# Calculated mean nearest-neighbour distance, heat capacity at 300 K and bulk modulus of crystals of space group R32

Here we look at 7 crystals of space group R32. For each one, the mean nearest-neighbour distance, heat capacity at 300 K and bulk modulus were calculated with PET-OMAD-S, using UPET 0.3.1.

```
crystal,mean nearest-neighbour distance (Å),isobaric heat capacity at 300 K (J/(K·mol of atoms)),bulk modulus (GPa)
TaV2N3,2.0814,17.85,311
TaNb2N3,2.2118,19.03,302
Mo3PC2,2.2422,19.30,292
TaW2N3,2.1898,20.23,350
Mo3P2C,2.3383,20.48,255
Ni3S2,2.2178,22.32,143
Ni3Se2,2.3381,23.57,120
```

In most cases, a crystal whose heat capacity at 300 K is higher has a lower bulk modulus. Compared with TaNb2N3, TaW2N3 has the higher heat capacity at 300 K (20.23 J/(K·mol of atoms) against 19.03 J/(K·mol of atoms)), yet its bulk modulus of 350 GPa is higher than the 302 GPa of TaNb2N3. The 3 crystals that contain tantalum have a mean bulk modulus of 321 GPa, while the rest have a mean of 202 GPa.